### Table of distance to the site's neighbours and change in volume per atom for point defects in crystals that contain scandium

Each row holds one of 11 point defects in crystals that contain scandium. The columns give distance to the site's neighbours and change in volume per atom. The values come from calculations with PBE in the unnamed code.

```
crystal    crystal structure                      defect  mean distance to neighbours (Å)  change in volume (%)
BaSc4Si3              P4/mmm                      25% Mn                            2.953                  −5.1
ScInN2                  R-3m  Fe-doped, cell of 32 atoms                            2.271                  −1.3
ScAlN2                 P-3m1  Ti-doped, cell of 48 atoms                            2.134                  −0.9
Sc2Si2O7                C2/m  Ti-doped, cell of 55 atoms                            2.095                  −0.5
ScAgO2              P6_3/mmc                    12.5% Mg                            1.987                  −0.2
Sc3InN                 Pm-3m                    12.5% Pb                            3.181                   0.1
Sc5PN4                  R-3m   C-doped, cell of 40 atoms                            2.269                   0.6
Sc2GaInN4               P3m1   O-doped, cell of 32 atoms                            2.196                   0.7
ScTi3N4                 R-3m                    8.33% Nb                            2.175                   0.8
ScAuSn          half-Heusler                     12.5% Y                            2.889                   1.4
ScGa2N3               P6_3mc                    6.25% Cd                            2.210                   1.5
```

At 3.181 Å, Sc3InN with 12.5% Pb has the largest distance to the site's neighbours in the table. At the other end stands ScAgO2 with 12.5% Mg, with 1.987 Å. Across this table, knowing the distance to the site's neighbours of a crystal says little about its change in volume per atom.